**Mean nearest-neighbour distance and work function across a set of films with (110) faces**

This table covers 10 films with (110) faces. For each crystal it gives mean nearest-neighbour distance and work function. The values come from PBE calculations run in the unnamed plane-wave code.

| crystal | crystal structure | film | mean nearest-neighbour distance (Å) | work function (eV) |
|---|---|---|---|---|
| NbN(110) | zinc blende | 13.5 Å | 2.013 | 4.029 |
| TaVC2(110) | P4/mmm | 8.7 Å | 2.074 | 3.834 |
| Co(110) | fcc | 20.0 Å | 2.445 | 4.429 |
| AlCu3(110) | Fm-3m | 8.3 Å | 2.486 | 4.639 |
| TiRe2Mo(110) | Heusler | 4.4 Å | 2.551 | 4.501 |
| AlRu(110) | CsCl type | 8.5 Å | 2.588 | 4.684 |
| Si2GeSn(110) | P4/mmm | 5.4 Å | 2.593 | 4.317 |
| CuAu(110) | P4/mmm | 8.2 Å | 2.678 | 4.891 |
| Hf2CuPt(110) | P4/mmm | 4.7 Å | 2.691 | 4.011 |
| PbBi(110) | P4/mmm | 7.5 Å | 3.438 | 3.908 |

The mean nearest-neighbour distance ranges from 2.013 Å for NbN(110) to 3.438 Å for PbBi(110). Knowing the work function of a crystal in this table says little about its mean nearest-neighbour distance. NbN(110) and Hf2CuPt(110) have nearly the same work function, 4.029 eV and 4.011 eV. Their mean nearest-neighbour distance differs clearly, with 2.013 Å for NbN(110) and 2.691 Å for Hf2CuPt(110).